The density and volume per atom of 15 crystals of four elements were obtained from PBE calculations run in GPAW 26.7.0, and the results are tabulated here.

| crystal | structure | density (g/cm³) | volume per atom (Å³) |
|---|---|---|---|
| HfTaNbC3 | P-3m1 | 11.614 | 11.6 |
| W2MoSi3Ge3 | C2 | 9.745 | 14.5 |
| ZnNiCuPd | F-43m | 9.429 | 12.9 |
| Ba2SnPbO6 | Fm-3m | 7.495 | 15.4 |
| MgCdW2O8 | P2 | 7.208 | 12.1 |
| LiY3Ag2Pd2 | R-3m | 6.224 | 23.4 |
| La2YAlO6 | P3m1 | 5.666 | 14.4 |
| MgZnCd8Se10 | Pm | 5.151 | 28.7 |
| Sc2GaInO6 | P-3m1 | 4.911 | 12.5 |
| AlGaB4As6 | Cm | 4.837 | 16.9 |
| Ti2SnPbS6 | P4/mmm | 4.728 | 21.6 |
| AlGaBAs3 | P3m1 | 4.490 | 20.5 |
| Mg3CdTe3S | Pmm2 | 3.962 | 31.4 |
| CaCdSeS | Pmm2 | 3.585 | 30.5 |
| Na3CaBiSe4 | P-43m | 3.584 | 32.6 |

- No crystal in the table had a density above that of HfTaNbC3, which was 11.614 g/cm³, or below that of Na3CaBiSe4, which was 3.584 g/cm³.
- Crystals with a larger volume per atom mostly had a lower density.
- The tendency did not hold for Ba2SnPbO6 and Sc2GaInO6. Ba2SnPbO6 had a volume per atom of 15.4 Å³ and a density of 7.495 g/cm³, while Sc2GaInO6 had 12.5 Å³ and 4.911 g/cm³, so the larger volume per atom came with the higher density.
- The higher density of Ba2SnPbO6 came from the mass of its atoms, which averaged 69.66 u against 37.04 u for Sc2GaInO6. This outweighed its larger volume per atom.